## Calculated volume per atom, density and formation energy of crystals that contain aluminium

Unnamed-code calculations with PBEsol provided the volume per atom, density and formation energy of the 9 crystals that contain aluminium in the table.

| crystal | volume per atom (Å³) | density (g/cm³) | formation energy (eV/atom) |
|---|---|---|---|
| AlIr7 (I4/mmm) | 14.01 | 20.34 | −0.177 |
| AlW2 (Fmmm) | 15.34 | 14.24 | 0.026 |
| Al2NiPt (I4/mmm) | 13.17 | 9.70 | −0.815 |
| Al3Au (P6_3/mmc) | 17.61 | 6.55 | −0.022 |
| TiAlCu2 (Heusler) | 13.21 | 6.34 | −0.328 |
| Ti3Al8W (Amm2) | 15.34 | 4.90 | −0.328 |
| Al5As4P (Imm2) | 22.34 | 3.46 | −0.464 |
| TiAl2 (P-3m1) | 16.29 | 3.46 | −0.153 |
| Al5InP6 (P3m1) | 21.22 | 2.84 | −0.499 |

Where the volume per atom is larger, the density is mostly lower. AlW2 and TiAlCu2 are one exception. AlW2 has the larger volume per atom of the two, 15.34 Å³ compared with 13.21 Å³, while its density, 14.24 g/cm³, is higher than that of TiAlCu2, 6.34 g/cm³.

The higher density of AlW2 relative to TiAlCu2, despite its larger volume per atom, follows from its mean atomic mass: 131.6 u for AlW2 compared with 50.5 u for TiAlCu2. The volume per atom is largest for Al5As4P, at 22.34 Å³, and smallest for Al2NiPt, at 13.17 Å³.